This entry records density and volume per atom of 9 crystals of two elements. The values were calculated with r2SCAN, using the unnamed code.

```
crystal  structure  density (g/cm³)  volume per atom (Å³)
YbOs     CsCl type           16.369                 18.43
WC            Amm2           15.611                 10.42
Ta2C        P4/nmm           15.534                 13.32
Al3Au       P4/mmm            7.100                 16.25
YCu      CsCl type            6.097                 20.76
TaF3     ReO3 type            5.673                 17.41
AgCl     NiAs type            5.526                 21.53
GaSi2     P4_2/nmc            4.019                 17.34
SiO2      P4_2/nmc            3.052                 10.89
```

Across these crystals, the density showed no clear dependence on the volume per atom. The relation used was density = 1.6605 × (mean atomic mass in u) / (volume per atom in Å³), which gives g/cm³. Of the crystals listed, AgCl had the largest volume per atom, 21.53 Å³, and WC the smallest volume per atom, 10.42 Å³.